Calculated volume per atom and formation energy for crystals that contain iridium

Below are volume per atom and formation energy of 11 crystals that contain iridium. They come from PBE calculations run in GPAW.

```
crystal        structure  volume per atom (Å³)  formation energy (eV/atom)
Ir2B3               C2/m                10.161                      -0.081
Sr2VIrO6            I4/m                12.037                      -2.169
TiTa2Co8Ir            Cm                12.281                      -0.284
Ni2Cu3PtIr3         P31m                13.237                       0.045
IrWO6             P4/mmm                13.640                      -1.311
IrRu2          CdI2 type                14.003                       0.019
Ni2RhIrMo12         Fm-3                15.036                      -0.008
HfCo2RhIr3As4       Amm2                15.090                      -0.257
AgIr2W            P4/mmm                15.669                       0.005
Pt2Ir2SiGe3           Pm                15.951                      -0.484
PtIrGe2           Pmc2_1                16.328                      -0.430
```

The volume per atom ranges from 10.161 Å³ for Ir2B3 to 16.328 Å³ for PtIrGe2. No clear pattern links the formation energy to the volume per atom in this set. The mean volume per atom is 15.172 Å³ among the 3 crystals that contain platinum. It is 13.490 Å³ among the others.